# Calculated substitution energy and density of states near the Fermi level for bismuth-doped crystals

We report the substitution energy and density of states near the Fermi level of 16 bismuth-doped crystals. All values were computed with rev-vdW-DF2 in Quantum ESPRESSO.

```
crystal     crystal structure                                                              defect  substitution energy (eV)  DOS within 0.4 eV of the Fermi level (states/eV per atom)
TiTe2               CdI2 type                                          Bi-doped, cell of 27 atoms                      1.19                                                      0.553
PtMoTeSe3                P3m1                                          Bi-doped, cell of 24 atoms                      0.94                                                      0.528
ZrMoTe2Se2               P3m1                                          Bi-doped, cell of 24 atoms                      2.32                                                      0.486
TaWSeS3                  P3m1                                          Bi-doped, cell of 36 atoms                      2.35                                                      0.468
NbW2MoS8                 Pmm2                                          Bi-doped, cell of 24 atoms                      5.58                                                      0.422
TaWTe2Se2                P3m1  Bi-doped, +2% biaxial strain in the (0001) plane, cell of 24 atoms                      2.24                                                      0.421
ZrMoS4                  P-6m2                                          Bi-doped, cell of 24 atoms                      3.71                                                      0.408
TaW3S8                   Pmm2                                          Bi-doped, cell of 24 atoms                      5.59                                                      0.386
TiMoTe2S2                P3m1                                          Bi-doped, cell of 24 atoms                      3.82                                                      0.382
TaWTe4                  P-6m2                                          Bi-doped, cell of 24 atoms                      2.40                                                      0.362
GaGe2SbTe5               P3m1                                          Bi-doped, cell of 36 atoms                     -0.18                                                      0.342
ZnSiAsP                   R3m                                          Bi-doped, cell of 28 atoms                      2.02                                                      0.318
PtSnSe4                  P2/m                                          Bi-doped, cell of 24 atoms                      0.97                                                      0.278
NbWMo2S8                 Pmm2                                          Bi-doped, cell of 24 atoms                      2.32                                                      0.250
NbW3SeS7                 P3m1                                          Bi-doped, cell of 48 atoms                      1.05                                                      0.155
SnO                    P4/nmm                                          Bi-doped, cell of 32 atoms                      1.42                                                      0.094
```

In this set, the density of states near the Fermi level does not follow the substitution energy in any clear way. The mean substitution energy is 3.49 eV over the 7 crystals that contain sulfur. It is 1.48 eV over the remaining crystals. Defect energies are for neutral defects. Atoms are exchanged with the pure elements.